### Volume per atom and band gap of crystals of space group C2/c

Below are volume per atom and band gap for 8 crystals of space group C2/c. All numbers come from PBEsol calculations run in the unnamed code.

```
crystal     volume per atom (Å³)  band gap (eV)
Ce3ZrO8                    12.66           1.92
Sr2ZnPd2                   23.24           0.00
AlCo2Cu                    11.25           0.00
Ni4B3                       8.27           0.00
In2AuSb2                   24.46           0.00
KAgSiO3                    14.07           1.57
HfZn3AlGa2                 17.46           0.00
Cr2F5                      12.61           0.30
```

Plotted against each other, volume per atom and band gap show no clear pattern for these crystals. The volume per atom ranges from 8.27 Å³ for Ni4B3 to 24.46 Å³ for In2AuSb2. Ce3ZrO8 and Cr2F5 have nearly the same volume per atom (12.66 Å³ and 12.61 Å³) but clearly different band gaps: 1.92 eV and 0.30 eV.